## Calculated surface energy and mean nearest-neighbour distance of films that contain aluminium

This page gives calculated surface energy and mean nearest-neighbour distance for 14 films that contain aluminium. The calculations were done in UPET 0.3.1 at the PET-OMat-S+D3(BJ) level.

\begin{tabular}{lrrrr}
\hline
crystal & crystal structure & film & surface energy (J/m²) & mean nearest-neighbour distance (Å) \\
\hline
Al2Ga2InSb5(11-20) & R3m & 8.8 Å & 0.6 & 2.6803 \\
AlGa2Sb2As(010) & Imm2 & 8.6 Å & 0.7 & 2.5617 \\
GaAlAs2(11-20) & R3m & 4.0 Å & 0.7 & 2.4183 \\
AlGaS3(001) & C2/m & 20.6 Å & 0.9 & 2.2768 \\
Al5Sb2P3(100) & I-4m2 & 6.1 Å & 0.9 & 2.4186 \\
AlGa3As2P2(010) & Cm & 7.9 Å & 0.9 & 2.3708 \\
Al3In2AsP4(11-20) & R3m & 6.0 Å & 1.0 & 2.3892 \\
Al3Ga2As3P2(100) & Imm2 & 5.9 Å & 1.0 & 2.4007 \\
Y2AlGaN4(010) & Cm & 3.5 Å & 1.1 & 1.9144 \\
LaAlO3(100) & I4/mcm & 5.4 Å & 1.5 & 1.9517 \\
Al2O3(0001) & R-3c & 6.6 Å & 2.0 & 1.7851 \\
Al2Ru(001) & Fddd & 8.8 Å & 2.2 & 2.5459 \\
AlN(10-10) & P6\_3/mmc & 11.4 Å & 2.3 & 1.8890 \\
Sc2AlN3(001) & Immm & 18.5 Å & 3.1 & 2.0951 \\
\hline
\end{tabular}

On the whole, the surface energy and the mean nearest-neighbour distance move in opposite directions: a higher surface energy tends to come with a smaller mean nearest-neighbour distance. Al2Ru(001) and AlGaS3(001) do not follow this. The surface energy of Al2Ru(001) is higher (2.2 J/m² versus 0.9 J/m²), but its mean nearest-neighbour distance of 2.5459 Å is larger than the 2.2768 Å of AlGaS3(001). The highest surface energy in the table belongs to Sc2AlN3(001) (3.1 J/m²), the lowest surface energy to Al2Ga2InSb5(11-20) (0.6 J/m²).